Computed values: net spin moments per atom of crystals that contain manganese

Below you will find 11 crystals that contain manganese. Their net spin moments per atom were calculated with r2SCAN, and VASP was the program used. The structures used here were relaxed beforehand with a different method, PBE+U. The mean atomic mass in the table is not a calculated result. It follows directly from the chemical formula.

| crystal | structure | mean atomic mass (u) | net moment per atom (μB) |
|---|---|---|---|
| CsMn4O8 | I4/m | 37 | 1.00 |
| K2Mn2Bi2O7 | P-3m1 | 55 | 0.61 |
| TiMnAgO4 | Pnma | 39 | 0.57 |
| HfMnInF7 | Cmcm | 48 | 0.50 |
| MnZnAg2F7 | Imma | 43 | 0.36 |
| CaMnCo4O8 | F-43m | 33 | 0.36 |
| Ca4MnAuO6 | Cmcm | 42 | 0.33 |
| Cs2TiMn3F12 | R-3m | 39 | 0.28 |
| Ba4Ti2MnO10 | I4/mmm | 51 | 0.18 |
| Cs3MnO3 | P2_1/c | 72 | 0.00 |
| Ti2Mn2O7 | C2/m | 29 | 0.00 |

It is worth checking whether net spin moment per atom and mean atomic mass are related. For these crystals, no clear link can be seen.